We calculated the effective electron mass, mean nearest-neighbour distance, effective hole mass and formation energy of 8 crystals of three elements with PBEsol. The calculations were run in VASP 6.6.1, and the results are collected in the table below.

```
crystal           electron mass (mₑ)  mean nearest-neighbour distance (Å)  hole mass (mₑ)  formation energy (eV/atom)
SnSiO4 (R3m)                    0.59                                 1.71           3.123                      −2.059
K4HgAs2 (R-3m)                  0.25                                 2.98           1.889                      −0.423
CsRbO2 (Pmmm)                   0.61                                 2.18           2.192                      −1.106
ZnCd3Se4 (Pm)                   0.06                                 2.54           0.189                      −0.572
Mg2AsN3 (Cmc2_1)                0.27                                 1.88           1.286                      −0.607
Cd2As2O7 (C2/m)                 0.27                                 1.80           1.607                      −1.283
YGaN2 (C2/m)                    0.42                                 2.06           0.549                      −0.943
CsYSe2 (R-3m)                   0.45                                 3.04           0.424                      −1.755
```

As a rule, crystals with a larger effective electron mass have a lower formation energy, though the tendency is not strict. CsRbO2 and CsYSe2 show an exception. The effective electron mass is larger for CsRbO2 (0.61 mₑ, against 0.45 mₑ for CsYSe2), yet the formation energy of CsRbO2 is higher: −1.106 eV/atom against −1.755 eV/atom. The highest formation energy in the table belongs to K4HgAs2 (−0.423 eV/atom). The lowest formation energy belongs to SnSiO4 (−2.059 eV/atom).